# Crystals that contain selenium: formation energies

Below are formation energies of 7 crystals that contain selenium. None of the values is measured. They were computed in Quantum ESPRESSO with rev-vdW-DF2. Unlike the other columns, the mean atomic mass is taken from the formula.

```json
[
  {"crystal": "CdPb5Se2S4", "structure": "Amm2", "formation energy (eV/atom)": -0.53, "mean atomic mass (u)": 120},
  {"crystal": "NbMo3Te5Se3", "structure": "P3m1", "formation energy (eV/atom)": -0.40, "mean atomic mass (u)": 105},
  {"crystal": "Ge2BiSb3Se8", "structure": "Cm", "formation energy (eV/atom)": -0.06, "mean atomic mass (u)": 97},
  {"crystal": "Zr5Te4Se6", "structure": "P3m1", "formation energy (eV/atom)": -1.18, "mean atomic mass (u)": 96},
  {"crystal": "PtSnP2Se6", "structure": "C2", "formation energy (eV/atom)": -0.14, "mean atomic mass (u)": 85},
  {"crystal": "Sb3AsSeS2", "structure": "Cm", "formation energy (eV/atom)": -0.06, "mean atomic mass (u)": 83},
  {"crystal": "Ga7InSe8", "structure": "Cm", "formation energy (eV/atom)": -0.54, "mean atomic mass (u)": 77}
]
```

In this set, the mean atomic mass does not follow the formation energy in any clear way.